This page collects calculated band gap, linear thermal expansion coefficient at 300 K and transverse speed of sound for 6 crystals that contain lead. The calculations were carried out in VASP at the r2SCAN level. The mean atomic mass is not a calculated result but follows from the formula.

```
crystal           band gap (eV)  linear thermal expansion at 300 K (×10⁻⁶/K)  mean atomic mass (u)  transverse speed of sound (km/s)
Si2SnPbO8 (Cmmm)            1.6                                          5.0                    43                              4.13
Ca3PbF8 (Pm-3m)             5.5                                         17.6                    40                              2.86
Si3Pb (Fmm2)                0.0                                          3.8                    73                              2.71
CaPbF4 (P4/mmm)             4.8                                         19.4                    54                              2.37
CaPb3F8 (Pm-3m)             4.8                                         21.5                    68                              2.03
PbF2 (fluorite)             4.9                                         24.8                    82                              1.78
```

In general, the transverse speed of sound is lower where the linear thermal expansion coefficient at 300 K is larger. This does not hold for every pair. Si2SnPbO8 has a larger linear thermal expansion coefficient at 300 K than Si3Pb (5.0 ×10⁻⁶/K against 3.8 ×10⁻⁶/K), but a higher transverse speed of sound (4.13 km/s against 2.71 km/s).